# Comparing electron affinity, band gap and ionisation energy among films that contain aluminium

The following table gives calculated values for the electron affinity, band gap and ionisation energy of 7 films that contain aluminium. The calculations were carried out in CP2K 2026.2 with PBEsol. It should be mentioned that the crystal structures were taken from an earlier relaxation with r2SCAN.

```
crystal           crystal structure    film  electron affinity (eV)  band gap (eV)  ionisation energy (eV)
LaAlO3(11-20)                  R-3c  10.7 Å                     2.7          3.545                    6.25
AlGaAsN(11-20)                  R3m   3.6 Å                     3.6          2.098                    5.67
AlAs(11-20)                wurtzite  14.0 Å                     3.8          1.399                    5.23
AlGaIn3P5(11-20)                R3m   8.1 Å                     4.0          1.357                    5.41
AlGa2In2P5(010)                  Cm   7.9 Å                     4.1          1.279                    5.40
Al2InSb3(100)                 I-4m2  11.1 Å                     4.2          0.461                    4.69
Al2GaAs2P(11-20)               P3m1   5.9 Å                     4.9          0.366                    5.30
```

Among these crystals, the band gap is largest for LaAlO3(11-20) and smallest for Al2GaAs2P(11-20), with values of 3.545 eV and 0.366 eV respectively. If we sort the crystals by band gap, we obtain exactly the reverse of their order by electron affinity, without exception.